Mean nearest-neighbour distance and minimum optical phonon frequency across crystals of space group R-3m

Below are 8 crystals of space group R-3m. For each one, the table gives mean nearest-neighbour distance and minimum optical phonon frequency. The values come from r2SCAN+rVV10 calculations in VASP.

```json
[
  {"crystal": "As2S3", "mean nearest-neighbour distance (Å)": 2.52, "min. optical phonon at Γ (cm⁻¹)": -36},
  {"crystal": "InS", "mean nearest-neighbour distance (Å)": 2.52, "min. optical phonon at Γ (cm⁻¹)": 48},
  {"crystal": "As", "mean nearest-neighbour distance (Å)": 2.52, "min. optical phonon at Γ (cm⁻¹)": 195},
  {"crystal": "SnSb2Te4", "mean nearest-neighbour distance (Å)": 3.06, "min. optical phonon at Γ (cm⁻¹)": 33},
  {"crystal": "In2S3", "mean nearest-neighbour distance (Å)": 2.58, "min. optical phonon at Γ (cm⁻¹)": -83},
  {"crystal": "BS", "mean nearest-neighbour distance (Å)": 1.82, "min. optical phonon at Γ (cm⁻¹)": 211},
  {"crystal": "HfIN", "mean nearest-neighbour distance (Å)": 2.43, "min. optical phonon at Γ (cm⁻¹)": 64},
  {"crystal": "FeCl2", "mean nearest-neighbour distance (Å)": 2.45, "min. optical phonon at Γ (cm⁻¹)": 159}
]
```

The largest mean nearest-neighbour distance in the table belongs to SnSb2Te4. The smallest belongs to BS. Sort the crystals by minimum optical phonon frequency. The mean nearest-neighbour distance then mostly falls along the list. So a higher minimum optical phonon frequency tends to go with a smaller mean nearest-neighbour distance. The tendency does not hold for As and HfIN. The minimum optical phonon frequency is 195 cm⁻¹ for As and 64 cm⁻¹ for HfIN. The mean nearest-neighbour distance is 2.52 Å for As and 2.43 Å for HfIN, so larger for As. The table lists phonon frequencies. Negative numbers here mark imaginary frequencies. These show that the structure is unstable in this form.